This table covers 14 germanium vacancies. Their outward shift of the neighbours, maximum shift of a host atom and defect formation energy were obtained from calculations with MACE-MPA-0 in MACE.

| crystal | crystal structure | defect | mean outward shift of neighbours (Å) | max. shift of a host atom (Å) | defect formation energy (eV) |
|---|---|---|---|---|---|
| SiGeSn | P3m1 | Ge vacancy (next to 3 Ge and 1 Si), cell of 35 atoms | -0.31 | 0.521 | 2.08 |
| SiGe2Sn | P3m1 | Ge vacancy (site 6 of 6), cell of 35 atoms | -0.45 | 0.479 | 0.88 |
| GeSnAsP | Cm | Ge vacancy, cell of 35 atoms | 0.14 | 0.416 | 0.96 |
| Si2GeC | R3m | Ge vacancy, cell of 27 atoms | -0.31 | 0.471 | -1.35 |
| Rb4GeS4 | P-43m | Ge vacancy, cell of 35 atoms | 0.86 | 0.863 | 4.01 |
| Si4GeC3 | Amm2 | Ge vacancy, cell of 31 atoms | -0.36 | 0.452 | -0.34 |
| Si4Ge | C2 | Ge vacancy, cell of 29 atoms | -0.29 | 0.295 | 2.59 |
| SiGe3Sn2N8 | Pm | Ge vacancy (site 3 of 3), cell of 27 atoms | -0.04 | 0.273 | 8.30 |
| GeC | P3m1 | Ge vacancy (site 3 of 5), cell of 29 atoms | 0.27 | 0.287 | 5.34 |
| Si2GeSn | P-4m2 | Ge vacancy, cell of 31 atoms | -0.38 | 0.399 | 2.36 |
| Ta10Si3Ge3 | Fmm2 | Ge vacancy (next to 1 Si and 8 Ta), cell of 31 atoms | -0.07 | 0.155 | 2.20 |
| Si5Ge3 | Cm | Ge vacancy (next to 1 Ge and 3 Si), cell of 31 atoms | -0.25 | 0.488 | 2.57 |
| SiGe3O8 | Immm | Ge vacancy (site 1 of 2), cell of 35 atoms | 0.06 | 0.124 | 10.35 |
| Ge2Sn3 | R3m | Ge vacancy (site 2 of 4), cell of 29 atoms | -0.44 | 0.604 | 0.82 |

Among the crystals listed, the Ge vacancy in Rb4GeS4 has the largest outward shift of the neighbours, at 0.86 Å, and the Ge vacancy in SiGe2Sn the smallest outward shift of the neighbours, at -0.45 Å. In most pairs of crystals, the one whose defect formation energy is higher also has the larger outward shift of the neighbours. One departure from the trend concerns the Ge vacancy in Si4Ge and the Ge vacancy in GeSnAsP. The defect formation energy is 2.59 eV for the Ge vacancy in Si4Ge and 0.96 eV for the Ge vacancy in GeSnAsP, while the outward shift of the neighbours is -0.29 Å and 0.14 Å respectively, so the outward shift of the neighbours of the Ge vacancy in Si4Ge is smaller. Averaged over the 10 crystals that contain silicon, the outward shift of the neighbours is -0.24 Å, compared with 0.21 Å for the remaining entries. The defects are neutral, and their energies refer to atoms exchanged with the pure elements.